The table lists the lattice parameter b and density of states near the Fermi level of 6 crystals of space group Pmmm that contain aluminium. All values were calculated with PBEsol in CP2K 2026.2.

```
crystal   b (Å)  DOS within 0.2 eV of the Fermi level (states/eV per atom)
Al4CoNi3  4.063                                                      0.505
NbAlCuRu  4.247                                                      0.516
TiTaAl2   4.080                                                      0.638
AlFePtRh  4.001                                                      0.736
Ti2AlGa   3.990                                                      0.800
AlFeNiRh  3.830                                                      0.859
```

In most cases, the crystal with the larger lattice parameter b has the lower density of states near the Fermi level. NbAlCuRu and Al4CoNi3 go against this tendency. The lattice parameter b of NbAlCuRu is larger, at 4.247 Å against 4.063 Å. Yet its density of states near the Fermi level is higher, at 0.516 states/eV per atom against 0.505 states/eV per atom. The largest lattice parameter b belongs to NbAlCuRu. The smallest lattice parameter b belongs to AlFeNiRh.